The following table summarises the Debye temperature, mean nearest-neighbour distance and density of 7 crystals that contain arsenic, each calculated with PET-OMAD-S as implemented in UPET 0.3.1.

```
crystal	structure	elastic Debye temperature (K)	mean nearest-neighbour distance (Å)	density (g/cm³)
Al2AsP	P2_13	427	2.37	3.358
SrAs2S6	P-31m	260	2.43	3.434
Y2AsPO8	I-4m2	515	1.75	4.533
Ga3In3Sb2AsP3	Cm	263	2.48	5.178
B12Bi2SbAs3P6	Pm	576	2.03	5.458
PdAs2	Pa-3	335	2.46	7.907
Hg2BiSbAs2	Pm	120	2.82	9.142
```

The highest Debye temperature in the table belongs to B12Bi2SbAs3P6, with 576 K, and the lowest Debye temperature to Hg2BiSbAs2, with 120 K. Looking down the table, one sees that the mean nearest-neighbour distance mostly runs opposite to the Debye temperature: crystals with a higher Debye temperature usually have a smaller mean nearest-neighbour distance.

Ga3In3Sb2AsP3 is an exception to this trend: its Debye temperature is higher than that of SrAs2S6 (263 K against 260 K), yet its mean nearest-neighbour distance is larger (2.48 Å against 2.43 Å). For the 4 crystals that contain phosphorus, the mean Debye temperature comes to 445 K. The other crystals give a mean of 238 K.